### Distance to the site's neighbours, maximum atomic spin moment and substitution energy across tin-doped crystals

I ran PBEsol calculations in VASP 6.6.1 for 6 tin-doped crystals, and the table collects their distance to the site's neighbours, maximum atomic spin moment and substitution energy.

| crystal | crystal structure | defect | mean distance to neighbours (Å) | max. spin moment of an atom (μB) | substitution energy (eV) |
|---|---|---|---|---|---|
| Al2Fe | I4/mmm | Sn-doped, cell of 27 atoms | 2.77 | 0.185 | 1.502 |
| MnGa2S4 | I-4 | Sn-doped, cell of 35 atoms | 2.53 | 4.152 | 1.390 |
| FeCo | CsCl type | Sn-doped, cell of 32 atoms | 2.53 | 2.719 | 0.292 |
| GaNO4 | I-4 | Sn-doped, cell of 24 atoms | 2.17 | 0.299 | 2.175 |
| AlN | wurtzite | Sn-doped, cell of 48 atoms | 2.15 | 0.175 | 5.457 |
| BPO4 | I-4 | Sn-doped, cell of 30 atoms | 1.94 | 0.137 | 6.141 |

I see a general tendency for a higher substitution energy to go with a smaller distance to the site's neighbours. One case against the trend: for Sn-doped Al2Fe the substitution energy is 1.502 eV and the distance to the site's neighbours is 2.77 Å, for Sn-doped FeCo the substitution energy is 0.292 eV and the distance to the site's neighbours is 2.53 Å. The higher substitution energy here comes with the larger distance to the site's neighbours. Of all entries, Sn-doped Al2Fe has the largest distance to the site's neighbours, at 2.77 Å, and Sn-doped BPO4 has the smallest, at 1.94 Å. I treat the defects as neutral, with energies given for atoms exchanged with the pure elements.